## Calculated Fermi velocity and mean nearest-neighbour distance for crystals that contain nitrogen

For 10 crystals that contain nitrogen, the table gives Fermi velocity and mean nearest-neighbour distance. Everything in it was computed with r2SCAN in the unnamed code.

```
crystal,structure,mean Fermi velocity (×10⁵ m/s),mean nearest-neighbour distance (Å)
ZrHfN2,R-3m,8.6,2.26
YHfN2,R-3m,9.1,2.31
TiTaN2,R-3m,8.2,2.15
B2SbN,P3m1,3.7,1.79
TiN,P6_3/mmc,5.0,2.02
VAlAsN,P3m1,4.0,2.05
Nb2CN,P3m1,3.7,2.03
AlGaBiN,Pmm2,7.8,2.16
NbMoN2,Pmm2,4.7,2.20
ZrHf2N,Cmmm,4.3,2.24
```

At the top end for mean nearest-neighbour distance is YHfN2 with 2.31 Å. At the bottom is B2SbN with 1.79 Å. Going up in Fermi velocity, the mean nearest-neighbour distance mostly goes up as well: a higher Fermi velocity tends to come with a larger mean nearest-neighbour distance. It doesn't hold for TiTaN2 and ZrHf2N. With 8.2 ×10⁵ m/s against 4.3 ×10⁵ m/s, TiTaN2 has the higher Fermi velocity of the two, yet its mean nearest-neighbour distance (2.15 Å) is smaller than that of ZrHf2N (2.24 Å).